### Indium-doped crystals, calculated substitution energy, distance to the site's neighbours and change in volume per atom

Below are the substitution energy, distance to the site's neighbours and change in volume per atom of 9 indium-doped crystals. The values come from PET-MAD-S 1.6+D3(BJ) calculations done in UPET, not from measurement.

```
crystal      crystal structure                      defect  substitution energy (eV)  mean distance to neighbours (Å)  change in volume (%)
LiGaPb2O6                P-31m  In-doped, cell of 30 atoms                      −0.9                             2.17                  −0.8
WMoS4                    P-6m2  In-doped, cell of 24 atoms                       4.2                             2.55                   3.2
Cd5HgS6                     Pm  In-doped, cell of 24 atoms                       0.3                             2.50                   0.1
HfSn3SeS7                   Pm  In-doped, cell of 24 atoms                       0.4                             2.63                  −0.6
Sn4Se5S3                    Cm  In-doped, cell of 24 atoms                       0.2                             2.68                  −0.7
Ga3AgAs2Se2              P-4m2  In-doped, cell of 32 atoms                       0.1                             2.59                   1.4
ZnTe               zinc blende  In-doped, cell of 32 atoms                       0.5                             2.79                   1.6
MgGeAs2                  I-42d  In-doped, cell of 32 atoms                      −0.2                             2.60                   1.2
HfTiSi2C4                 P3m1  In-doped, cell of 32 atoms                       2.7                             2.19                   2.7
```

As a rule, the change in volume per atom tends to be larger where the substitution energy is higher. Against the tendency, the change in volume per atom of In-doped HfSn3SeS7 is smaller than that of In-doped Ga3AgAs2Se2 (−0.6 % against 1.4 %), even though In-doped HfSn3SeS7 has the higher substitution energy (0.4 eV against 0.1 eV). Keep in mind that these are neutral defects, and that their energies assume atoms are exchanged with the pure elements.